**Minimum direct gaps in a set of crystals of space group Amm2 that contain oxygen**

The table lists the minimum direct gaps of 10 crystals of space group Amm2 that contain oxygen, calculated with LDA in GPAW 26.7.0. The crystal structures had been relaxed with PBE before these calculations. The mean atomic mass is taken from the formula, so it is not an output of the calculations.

```
crystal,minimum direct gap (eV),mean atomic mass (u)
KHf2BiO6,3.73,70.1
ZnBe3O4,3.46,19.6
TiGeO3,2.35,33.7
Zr2HfPb3O9,2.77,75.1
HfGeO3,2.98,59.8
BaSrZr2O6,3.42,50.3
ZrGeO3,2.97,42.4
Ba2NbSbO6,0.93,58.5
KLaHf2O6,3.68,63.1
Ba2ZrTiO6,3.08,51.0
```

- Among these crystals, the minimum direct gap is largest for KHf2BiO6 (3.73 eV) and smallest for Ba2NbSbO6 (0.93 eV).
- No clear connection between the mean atomic mass and the minimum direct gap can be seen in this table.
- The minimum direct gap increases at every step in the series TiGeO3 2.35 eV, ZrGeO3 2.97 eV, HfGeO3 2.98 eV, where one element is replaced by the next one down its group.